Below are mean nearest-neighbour distance and transverse speed of sound for 10 crystals of space group I4/mmm. These are calculated values, obtained with PBE in the unnamed plane-wave code. The mean atomic mass needs no calculation. It is fixed by the formula.

```json
[
  {"crystal": "MgIn3", "mean atomic mass (u)": 92, "mean nearest-neighbour distance (Å)": 3.26, "transverse speed of sound (km/s)": 1.1},
  {"crystal": "Cs2Pb2I5Br", "mean atomic mass (u)": 139, "mean nearest-neighbour distance (Å)": 3.39, "transverse speed of sound (km/s)": 1.2},
  {"crystal": "Cs2Pb2IBr5", "mean atomic mass (u)": 121, "mean nearest-neighbour distance (Å)": 3.27, "transverse speed of sound (km/s)": 1.3},
  {"crystal": "LiAuO", "mean atomic mass (u)": 73, "mean nearest-neighbour distance (Å)": 2.02, "transverse speed of sound (km/s)": 1.6},
  {"crystal": "Y2Ga5In", "mean atomic mass (u)": 80, "mean nearest-neighbour distance (Å)": 3.06, "transverse speed of sound (km/s)": 2.2},
  {"crystal": "Ca", "mean atomic mass (u)": 40, "mean nearest-neighbour distance (Å)": 3.90, "transverse speed of sound (km/s)": 2.3},
  {"crystal": "Ba2Hf2S5O", "mean atomic mass (u)": 81, "mean nearest-neighbour distance (Å)": 2.56, "transverse speed of sound (km/s)": 2.9},
  {"crystal": "Ti2N2O", "mean atomic mass (u)": 28, "mean nearest-neighbour distance (Å)": 1.89, "transverse speed of sound (km/s)": 3.7},
  {"crystal": "TaW3Si8", "mean atomic mass (u)": 80, "mean nearest-neighbour distance (Å)": 2.64, "transverse speed of sound (km/s)": 4.1},
  {"crystal": "Sc4GaN5", "mean atomic mass (u)": 32, "mean nearest-neighbour distance (Å)": 2.20, "transverse speed of sound (km/s)": 5.5}
]
```

Sc4GaN5 has the highest transverse speed of sound in the table, at 5.5 km/s. MgIn3 has the lowest, at 1.1 km/s. Crystals with a higher transverse speed of sound mostly have a lower mean atomic mass.

An exception: Ba2Hf2S5O has a higher transverse speed of sound than LiAuO (2.9 km/s against 1.6 km/s), yet its mean atomic mass of 81 u is higher than the 73 u of LiAuO. The same happens for TaW3Si8 and Ca. Of the two, TaW3Si8 has the higher transverse speed of sound (4.1 km/s vs. 2.3 km/s). Its mean atomic mass is still higher (80 u vs. 40 u).